Computed distance to the site's neighbours and change in volume per atom across point defects in crystals that contain titanium

The table covers 10 point defects in crystals that contain titanium. Each row gives distance to the site's neighbours and change in volume per atom as calculated with PET-OMat-S, using UPET.

```
crystal	crystal structure	defect	mean distance to neighbours (Å)	change in volume (%)
TiO2	P4_2/mnm	25% Pd	2.02	1.04
TiVSi4	Amm2	Zr-doped, cell of 36 atoms	2.72	1.56
Ti2O	CdI2 type	Mo-doped, cell of 27 atoms	2.27	0.54
TiNiO3	R-3	In-doped, cell of 40 atoms	2.19	1.75
BaSrTi2O6	Cm	16.7% P	2.51	28.33
TiFe2	P6_3/mmc	12.5% Mo	2.49	3.67
Hf2Ti2NbN5	R3m	Sb-doped, cell of 40 atoms	2.35	1.99
BaTiB2O6	R-3	Sb-doped, cell of 40 atoms	2.01	1.69
Ti3Se4	P6_3/m	P-doped, cell of 28 atoms	2.47	-0.25
TiFe2Sn	Heusler	12.5% Nb	2.63	0.61
```

The change in volume per atom is largest for BaSrTi2O6 with 16.7% P, at 28.33 %, and smallest for P-doped Ti3Se4, at -0.25 %. Between the change in volume per atom and the distance to the site's neighbours, this table shows no clear relation.